**Computed band gap and volume per atom for crystals of four elements**

Below are 13 crystals of four elements. Their band gap and volume per atom were calculated with r2SCAN. The program was VASP. The column with the mean atomic mass needs no calculation. The formula determines it.

| crystal | mean atomic mass (u) | band gap (eV) | volume per atom (Å³) |
|---|---|---|---|
| GeSnTeS (P4/mmm) | 88 | 0.000 | 26.402 |
| Zr10AlSnPb6 (P-31m) | 128 | 0.000 | 22.674 |
| Cd2SiGeP4 (I-4) | 56 | 1.624 | 21.843 |
| NiCuAgBi (F-43m) | 110 | 0.000 | 16.787 |
| NiAgPt2Si4 (Pm) | 84 | 0.000 | 14.752 |
| NiPd3Si3Ge (Pm) | 67 | 0.000 | 14.433 |
| MgZn2CdO4 (P4mm) | 41 | 0.000 | 13.504 |
| Ta2NbPN2 (Pm) | 86 | 0.000 | 13.374 |
| Y2GaInO6 (P-6m2) | 46 | 2.839 | 13.311 |
| HfTiPb2O6 (R3m) | 74 | 2.936 | 13.273 |
| Sc2Ga3InN6 (R3) | 41 | 2.245 | 13.149 |
| Al4CoNi2Pt (P4/mmm) | 60 | 0.000 | 12.277 |
| SrGeH2O4 (I-42d) | 28 | 4.899 | 11.327 |

- The volume per atom ranges from 11.327 Å³ for SrGeH2O4 to 26.402 Å³ for GeSnTeS.
- Crystals with a higher mean atomic mass mostly have a larger volume per atom as well.
- An exception is Ta2NbPN2. Its mean atomic mass of 86 u is higher than the 56 u of Cd2SiGeP4. Its volume per atom of 13.374 Å³ is smaller than the 21.843 Å³ of Cd2SiGeP4.
- Group the crystals by whether they contain oxygen. There are 4 that do, with a mean volume per atom of 12.854 Å³. The others have a mean volume per atom of 17.299 Å³.